### The distance to the site's neighbours, change in volume per atom and substitution energy of cobalt-doped crystals, as calculated

Below, the distance to the site's neighbours, change in volume per atom and substitution energy are listed for 10 cobalt-doped crystals. These values were obtained from calculations with PET-OMat-S in UPET 0.3.1.

| crystal | crystal structure | defect | mean distance to neighbours (Å) | change in volume (%) | substitution energy (eV) |
|---|---|---|---|---|---|
| PtRu | R-3m | Co-doped, +1% biaxial strain in the (0001) plane, cell of 32 atoms | 2.74 | -0.3 | 0.008 |
| Fe3Ge | Cu3Au type | Co-doped, cell of 32 atoms | 2.56 | -0.2 | 0.090 |
| Fe6Si | R-3m | Co-doped, cell of 28 atoms | 2.44 | 0.1 | 0.097 |
| ZrNi2 | cubic Laves | Co-doped, cell of 24 atoms | 2.46 | -0.1 | 0.108 |
| MnAl12 | Im-3 | Co-doped, cell of 52 atoms | 2.68 | -0.1 | 0.360 |
| HfTiIr2Si4 | Pm | Co-doped, cell of 32 atoms | 2.57 | -0.7 | 0.643 |
| GaCuSe2 | I-42d | Co-doped, cell of 32 atoms | 2.40 | 0.2 | 0.815 |
| CuAgS | Cmcm | Co-doped, +1.5% biaxial strain in the (001) plane, cell of 24 atoms | 2.29 | 0.3 | 0.882 |
| CrMo3N4 | P-3m1 | Co-doped, cell of 32 atoms | 2.12 | 0.4 | 1.034 |
| Ge | P4_32_12 | Co-doped, cell of 48 atoms | 2.35 | -0.6 | 1.567 |

The substitution energy ranges from 0.008 eV for Co-doped PtRu to 1.567 eV for Co-doped Ge. Where the distance to the site's neighbours is larger, the substitution energy is mostly lower. Against this tendency, Co-doped HfTiIr2Si4 has a larger distance to the site's neighbours than Co-doped Fe6Si (2.57 Å against 2.44 Å) and still a higher substitution energy (0.643 eV against 0.097 eV). A further exception is found for Co-doped MnAl12 and Co-doped Fe3Ge: Co-doped MnAl12 has the larger distance to the site's neighbours (2.68 Å against 2.56 Å), yet its substitution energy is higher than that of Co-doped Fe3Ge (0.360 eV against 0.090 eV). The energies listed are for neutral defects, where atoms are exchanged with the pure elements.